Worked example: surface energy, band gap and ionisation energy of films that contain tellurium

We start from a table of 16 films that contain tellurium. For each one it gives the surface energy, band gap and ionisation energy, as calculated with PBEsol in VASP.

```json
[
  {"crystal": "PdTeSe(11-20)", "crystal structure": "P3m1", "film": "3.9 Å", "surface energy (J/m²)": 0.575, "band gap (eV)": 0.2, "ionisation energy (eV)": 4.19},
  {"crystal": "GeSnTe2(110)", "crystal structure": "P4/mmm", "film": "6.1 Å", "surface energy (J/m²)": 0.175, "band gap (eV)": 0.3, "ionisation energy (eV)": 3.95},
  {"crystal": "In2TeC(11-20)", "crystal structure": "R3m", "film": "7.9 Å", "surface energy (J/m²)": 0.530, "band gap (eV)": 0.7, "ionisation energy (eV)": 4.88},
  {"crystal": "Cd2Pb3Te4Se(11-20)", "crystal structure": "R-3m", "film": "8.8 Å", "surface energy (J/m²)": 0.291, "band gap (eV)": 0.7, "ionisation energy (eV)": 4.80},
  {"crystal": "GeSnTeSe(010)", "crystal structure": "R3m", "film": "4.2 Å", "surface energy (J/m²)": 0.268, "band gap (eV)": 0.8, "ionisation energy (eV)": 4.71},
  {"crystal": "PbTe(110)", "crystal structure": "rock salt", "film": "9.1 Å", "surface energy (J/m²)": 0.323, "band gap (eV)": 0.8, "ionisation energy (eV)": 4.75},
  {"crystal": "CaTe(110)", "crystal structure": "rock salt", "film": "11.1 Å", "surface energy (J/m²)": 0.698, "band gap (eV)": 1.2, "ionisation energy (eV)": 4.19},
  {"crystal": "Al2TeC(11-20)", "crystal structure": "R3m", "film": "3.6 Å", "surface energy (J/m²)": 0.556, "band gap (eV)": 1.4, "ionisation energy (eV)": 5.05},
  {"crystal": "MgCd4Te2Se3(11-20)", "crystal structure": "R3m", "film": "8.8 Å", "surface energy (J/m²)": 0.299, "band gap (eV)": 1.5, "ionisation energy (eV)": 5.60},
  {"crystal": "MgCd3Te2S2(11-20)", "crystal structure": "R3m", "film": "8.7 Å", "surface energy (J/m²)": 0.277, "band gap (eV)": 1.5, "ionisation energy (eV)": 5.62},
  {"crystal": "MgZn2Cd2Te5(010)", "crystal structure": "Imm2", "film": "8.9 Å", "surface energy (J/m²)": 0.300, "band gap (eV)": 1.7, "ionisation energy (eV)": 5.32},
  {"crystal": "GaCuTeS(11-20)", "crystal structure": "R3m", "film": "4.0 Å", "surface energy (J/m²)": 0.273, "band gap (eV)": 1.7, "ionisation energy (eV)": 5.40},
  {"crystal": "Sr5TeSe4(100)", "crystal structure": "I4/m", "film": "9.9 Å", "surface energy (J/m²)": 0.530, "band gap (eV)": 2.0, "ionisation energy (eV)": 4.41},
  {"crystal": "Zn5TeSe2S2(11-20)", "crystal structure": "R3m", "film": "6.0 Å", "surface energy (J/m²)": 0.374, "band gap (eV)": 2.1, "ionisation energy (eV)": 5.66},
  {"crystal": "CaMgTe2(11-20)", "crystal structure": "P3m1", "film": "4.7 Å", "surface energy (J/m²)": 0.175, "band gap (eV)": 2.5, "ionisation energy (eV)": 5.52},
  {"crystal": "Cs2TeCl6(111)", "crystal structure": "Fm-3m", "film": "18.1 Å", "surface energy (J/m²)": 0.061, "band gap (eV)": 2.6, "ionisation energy (eV)": 6.05}
]
```

Looking down the band gap column, the largest value belongs to Cs2TeCl6(111) (2.6 eV) and the smallest to PdTeSe(11-20) (0.2 eV). As a rule, the ionisation energy and the band gap rise together here, although the rule need not hold for every pair. Check Al2TeC(11-20) and Sr5TeSe4(100) for yourself. Al2TeC(11-20) has the higher ionisation energy (5.05 eV, against 4.41 eV for Sr5TeSe4(100)), yet its band gap (1.4 eV) is smaller than that of Sr5TeSe4(100) (2.0 eV). The trend also fails for In2TeC(11-20) and CaTe(110): In2TeC(11-20) has the higher ionisation energy of the two (4.88 eV against 4.19 eV), but its band gap is smaller, 0.7 eV compared with 1.2 eV for CaTe(110). With ionisation energies of 5.60 eV and 5.52 eV, MgCd4Te2Se3(11-20) and CaMgTe2(11-20) are close in ionisation energy, but their band gaps (1.5 eV and 2.5 eV) are not.